## Band gap and formation energy of crystals of space group Cm

The band gap and formation energy given below for 10 crystals of space group Cm come from calculations with r2SCAN in GPAW. The mean atomic mass needs no calculation, as it follows from the formula alone.

| crystal | mean atomic mass (u) | band gap (eV) | formation energy (eV/atom) |
|---|---|---|---|
| HfSi2Ge4SnO16 | 37.49 | 2.87 | -2.23 |
| Si8GeSn2C | 45.56 | 0.00 | 0.35 |
| Si7Sn3C2 | 48.06 | 0.00 | 0.40 |
| W3Mo5N8 | 71.46 | 0.00 | -0.43 |
| Sn2Pb3Se3S2 | 116.01 | 0.36 | -0.56 |
| ZnBeHgTe3 | 109.63 | 1.40 | -0.40 |
| Si2GeC2 | 30.56 | 0.00 | 0.10 |
| Ag2SbPS6 | 56.08 | 1.08 | -0.17 |
| Cu5AuSn4Bi2 | 117.29 | 0.00 | 0.03 |
| GeAs2Te2S2 | 77.40 | 0.17 | -0.01 |

The formation energy and the band gap broadly move in opposite directions: a higher formation energy usually comes with a smaller band gap. GeAs2Te2S2 and W3Mo5N8 go against this tendency: with a formation energy of -0.01 eV/atom, GeAs2Te2S2 exceeds W3Mo5N8 (-0.43 eV/atom) in this respect, yet its band gap, 0.17 eV, is larger than that of W3Mo5N8, 0.00 eV. Averaged over the 3 crystals that contain carbon, the band gap is 0.00 eV, whereas the remaining crystals average 0.84 eV.